### Computed elastic constant C13 and shear modulus of crystals of three elements

For 11 crystals of three elements, I calculated the elastic constant C13 and shear modulus with PET-OMat-S+D3(BJ) in UPET 0.3.1, and the results are in the table below.

<table>
<tr><th>crystal</th><th>structure</th><th>C13 (GPa)</th><th>shear modulus (GPa)</th></tr>
<tr><td>YInN2</td><td>P-4m2</td><td>103</td><td>31</td></tr>
<tr><td>AlBP2</td><td>P-6m2</td><td>9</td><td>12</td></tr>
<tr><td>Li2MnF6</td><td>P4_2/mnm</td><td>29</td><td>32</td></tr>
<tr><td>Li2TiF6</td><td>P4_2/mnm</td><td>30</td><td>32</td></tr>
<tr><td>Mg5Te4Se</td><td>I-4</td><td>35</td><td>11</td></tr>
<tr><td>GeSn5C4</td><td>I-4</td><td>71</td><td>67</td></tr>
<tr><td>ZrHfS4</td><td>P-3m1</td><td>10</td><td>28</td></tr>
<tr><td>Bi2Se2O</td><td>P4/nmm</td><td>39</td><td>23</td></tr>
<tr><td>SiGeSn2</td><td>R3m</td><td>23</td><td>32</td></tr>
<tr><td>HgCdTe2</td><td>R3m</td><td>27</td><td>12</td></tr>
<tr><td>Zn3TeSe2</td><td>I-4m2</td><td>47</td><td>24</td></tr>
</table>

Looking at shear modulus, GeSn5C4 comes out highest at 67 GPa and Mg5Te4Se lowest at 11 GPa. No clear link shows up between the shear modulus and the elastic constant C13 in this set. Taking the 3 crystals that contain tellurium, the mean shear modulus is 16 GPa, against 32 GPa for the rest.